Using UPET with PET-OMat-S+D3(BJ), we computed the Poisson's ratio and volume per atom of 11 crystals of four elements. The results are listed in the table.

```
crystal	structure	Poisson's ratio	volume per atom (Å³)
ZnAlSbTe	R3m	0.28	28.66
Sr2AlIn3S8	Pm	0.27	24.80
AlInBN3	P2_1	0.25	9.92
TiSi8SnC10	R3m	0.23	11.07
CrMoSO5	Pm	0.28	17.12
Sc2AlGaN4	P4/mmm	0.20	10.25
MgCd2Te2Se	P3m1	0.36	31.93
Y2ScInN4	Cmme	0.23	13.24
Mg2Hg2Se3S	Fmm2	0.37	26.64
Zr3HfSi4S4	I4mm	0.19	16.45
Cd4TeSeS2	I-42m	0.38	28.27
```

- I found that a larger volume per atom usually went together with a higher Poisson's ratio.
- This did not hold for Zr3HfSi4S4 and AlInBN3. The volume per atom of Zr3HfSi4S4 was larger, 16.45 Å³ against 9.92 Å³, yet its Poisson's ratio was lower, 0.19 against 0.25.
- At the top end, the volume per atom of MgCd2Te2Se was 31.93 Å³. At the bottom end was AlInBN3, with a volume per atom of 9.92 Å³.
- The mean volume per atom was 29.62 Å³ for the 3 crystals that contain tellurium and 16.19 Å³ for the remaining ones.